## Computed outward shift of the neighbours, density of states near the Fermi level, defect formation energy and maximum shift of a host atom for point defects in crystals that contain selenium

Below are calculated outward shift of the neighbours, density of states near the Fermi level, defect formation energy and maximum shift of a host atom for 10 point defects in crystals that contain selenium. The values come from PBE+D3(BJ) calculations run in the unnamed plane-wave code.

```
crystal    crystal structure                                               defect  mean outward shift of neighbours (Å)  DOS within 0.4 eV of the Fermi level (states/eV per atom)  defect formation energy (eV)  max. shift of a host atom (Å)
Zr3TiSe7S               P3m1           Se vacancy (site 3 of 7), cell of 35 atoms                                   0.3                                                      0.316                           3.1                            0.3
NbWSe2S2                P3m1                   Se-on-W antisite, cell of 24 atoms                                   0.1                                                      0.510                           4.8                            0.2
AuSe                    C2/m    Se-on-Au antisite (4-fold site), cell of 36 atoms                                   0.1                                                      0.227                           0.5                            0.2
Hf3TeSe4S               P3m1           Se vacancy (site 2 of 4), cell of 35 atoms                                   0.0                                                      0.290                           4.0                            0.0
NbMoSe2S2               P3m1                         Mo vacancy, cell of 23 atoms                                   0.0                                                      0.577                           5.5                            0.4
Hf2Te2SeS                 Cm           Se vacancy (site 1 of 2), cell of 23 atoms                                   0.0                                                      0.355                           4.0                            0.1
GeSeS                  P-3m1    S-on-Ge antisite (next to 6 Se), cell of 54 atoms                                   0.0                                                      0.203                           1.1                            0.1
Pt3Se4S2               P-3m1           Se vacancy (site 2 of 2), cell of 35 atoms                                   0.0                                                      0.257                           2.0                            0.1
Hf2TeSe2S                 Pm                   S-on-Te antisite, cell of 24 atoms                                  −0.1                                                      0.106                          −1.3                            0.1
Pt3SnSe7S                 Pm  Pt vacancy (next to 1 S and 5 Se), cell of 23 atoms                                  −0.1                                                      0.361                           3.0                            0.5
```

Crystals with a higher density of states near the Fermi level tend to have a higher defect formation energy as well. The Pt vacancy in Pt3SnSe7S and the Se vacancy in Hf3TeSe4S do not follow this: the Pt vacancy in Pt3SnSe7S has the higher density of states near the Fermi level (0.361 states/eV per atom against 0.290 states/eV per atom), but its defect formation energy is lower (3.0 eV against 4.0 eV). Of all entries, the density of states near the Fermi level is highest for the Mo vacancy in NbMoSe2S2, at 0.577 states/eV per atom, and lowest for the S-on-Te antisite in Hf2TeSe2S, at 0.106 states/eV per atom.